### Point defects in crystals that contain yttrium: calculated maximum gap near the Fermi level, outward shift of the neighbours and maximum shift of a host atom

This screening covered 13 point defects in crystals that contain yttrium. Their maximum gap near the Fermi level, outward shift of the neighbours and maximum shift of a host atom were computed with PBE in VASP and are collected in the table.

| crystal | crystal structure | defect | max. gap near the Fermi level (eV) | mean outward shift of neighbours (Å) | max. shift of a host atom (Å) |
|---|---|---|---|---|---|
| LaYAl2O6 | R32 | Al-on-La antisite, cell of 40 atoms | 4.176 | −0.501 | 0.501 |
| LaYAlGaO6 | R3 | Ga-on-La antisite, cell of 40 atoms | 3.192 | −0.393 | 0.396 |
| YAl2InN4 | P-42m | Al-on-Y antisite, cell of 32 atoms | 1.250 | −0.255 | 0.256 |
| Y2Sc2AlN5 | Cm | Al-on-Y antisite (site 1 of 2), cell of 30 atoms | 0.654 | −0.096 | 0.186 |
| Y2ScInN4 | Pmmm | Sc-on-Y antisite, cell of 32 atoms | 0.669 | −0.064 | 0.068 |
| Y2Ti2O7 | Fd-3m | O vacancy (next to 4 Y), cell of 43 atoms | 2.172 | −0.010 | 0.072 |
| YSc2InN4 | I-4m2 | N vacancy (next to 1 In, 3 Sc and 2 Y), cell of 31 atoms | 0.439 | 0.041 | 0.183 |
| YTaO4 | C2/c | Ta vacancy, cell of 23 atoms | 3.401 | 0.199 | 0.379 |
| YSc3In2N6 | Pmm2 | Sc vacancy (site 1 of 3), cell of 23 atoms | 1.664 | 0.206 | 0.255 |
| LuYTa2O8 | C2 | Lu-on-Ta antisite (site 1 of 2), cell of 24 atoms | 3.911 | 0.225 | 0.267 |
| YAl3O6 | C2/m | Al vacancy (6-fold site), cell of 29 atoms | 4.566 | 0.235 | 0.419 |
| Y2O3 | R-3c | Y vacancy, cell of 29 atoms | 4.163 | 0.309 | 0.335 |
| LaYO3 | Cm | La vacancy, +4.5% biaxial strain in the (10-10) plane, cell of 29 atoms | 3.939 | 0.387 | 0.696 |

The N vacancy in YSc2InN4 and the Al vacancy in YAl3O6 mark the lower and upper limits of the maximum gap near the Fermi level, with 0.439 eV and 4.566 eV respectively. Crystals with a larger maximum shift of a host atom tend to have a larger maximum gap near the Fermi level as well, though not without exceptions.

Compare the Ga-on-La antisite in LaYAlGaO6 and the Lu-on-Ta antisite in LuYTa2O8. The maximum shift of a host atom of the Ga-on-La antisite in LaYAlGaO6 (0.396 Å) is larger than that of the Lu-on-Ta antisite in LuYTa2O8 (0.267 Å), but the maximum gap near the Fermi level of the Ga-on-La antisite in LaYAlGaO6 (3.192 eV) is smaller than that of the Lu-on-Ta antisite in LuYTa2O8 (3.911 eV). For the other crystals the mean maximum gap near the Fermi level is 0.935 eV, whereas the 8 crystals that contain oxygen average 3.690 eV.